Crystals of space group R3m: band gaps

For 7 crystals of space group R3m we calculated the band gaps with HSE06, using VASP 6.6.1. The results are collected in the table below. Prior to these calculations, all structures were relaxed with r2SCAN. The mean atomic mass is not a calculated quantity but follows directly from the chemical formula.

<table>
<tr><th>crystal</th><th>mean atomic mass (u)</th><th>band gap (eV)</th></tr>
<tr><td>MgAlInO4</td><td>32.87</td><td>4.3</td></tr>
<tr><td>ZnAlPS</td><td>38.85</td><td>3.0</td></tr>
<tr><td>ZnAlAsS</td><td>49.84</td><td>2.3</td></tr>
<tr><td>ZnAlSbS</td><td>61.55</td><td>0.7</td></tr>
<tr><td>MgZnTe2</td><td>86.22</td><td>2.3</td></tr>
<tr><td>GeSn4Te4Se</td><td>113.68</td><td>0.5</td></tr>
<tr><td>ZnCd4Te5</td><td>115.30</td><td>1.5</td></tr>
</table>

At 4.3 eV, the band gap of MgAlInO4 is the largest in the set. The smallest value, 0.5 eV, belongs to GeSn4Te4Se. Crystals with a larger band gap generally have a lower mean atomic mass. The comparison of MgZnTe2 with ZnAlSbS runs counter to this trend. Although MgZnTe2 has the larger band gap of the two (2.3 eV against 0.7 eV), its mean atomic mass is higher (86.22 u against 61.55 u). It should be borne in mind that some of these crystals are purely hypothetical, and calculations of this type do not reveal which of them can be made.